**Net spin moments per atom of crystals that contain oxygen, calculated values**

For 10 crystals that contain oxygen, the net spin moments per atom listed here were obtained from calculations with r2SCAN, carried out in VASP. Before these calculations, the structures were relaxed with a different method, PBE+U. The mean atomic mass is not a result of the calculations. It follows directly from the chemical formula.

| crystal | structure | mean atomic mass (u) | net moment per atom (μB) |
|---|---|---|---|
| NbCr3O7 | P-1 | 32.81 | 0.818 |
| MnSeO3F | P2_1/c | 33.48 | 0.667 |
| V2Mn4O13 | Fmmm | 27.87 | 0.632 |
| Li3VNi2O6 | C2/m | 23.76 | 0.333 |
| Fe2NiIrO6 | P-1 | 45.86 | 0.100 |
| NbVBi3O9 | P2_1 | 65.34 | 0.072 |
| La4MnFeO8 | Cmmm | 56.74 | 0.068 |
| VTlCdO4 | Cmcm | 61.68 | 0.000 |
| LaVAgO4 | P4/nmm | 51.67 | 0.000 |
| NaLuCo6O8 | R-3 | 42.47 | 0.000 |

The net spin moment per atom generally decreases as the mean atomic mass increases. Where the mean atomic mass is higher, the net spin moment per atom is for the most part smaller. An exception is found in NbVBi3O9 and LaVAgO4. The mean atomic mass of NbVBi3O9 is higher (65.34 u against 51.67 u), but its net spin moment per atom, at 0.072 μB, is larger than that of LaVAgO4, at 0.000 μB.